Collected below are the bulk modulus, formation energy and volume per atom of 12 crystals of space group I4/mmm, obtained from PBEsol calculations carried out with Quantum ESPRESSO 7.5.

| crystal | bulk modulus (GPa) | formation energy (eV/atom) | volume per atom (Å³) |
|---|---|---|---|
| MoSi2 | 220 | -0.604 | 13.248 |
| ZrFe2Si2 | 198 | -0.735 | 13.400 |
| HfNi2Si2 | 191 | -0.822 | 13.233 |
| Hf3TiH8 | 153 | -0.598 | 8.127 |
| Sr2TiO4 | 139 | -3.176 | 13.387 |
| ScCu2Si2 | 136 | -0.562 | 14.206 |
| CaPd2Ge2 | 100 | -0.745 | 18.415 |
| ScZn2 | 87 | -0.266 | 16.269 |
| Ca2PbN2 | 83 | -0.511 | 17.037 |
| Rb2MgF4 | 44 | -3.121 | 16.117 |
| K2CdH4 | 26 | -0.140 | 15.863 |
| K2MgI4 | 15 | -1.420 | 40.637 |

Ordering the crystals by bulk modulus does not bring any clear order into their values of formation energy. The formation energy ranges from -3.176 eV/atom for Sr2TiO4 to -0.140 eV/atom for K2CdH4.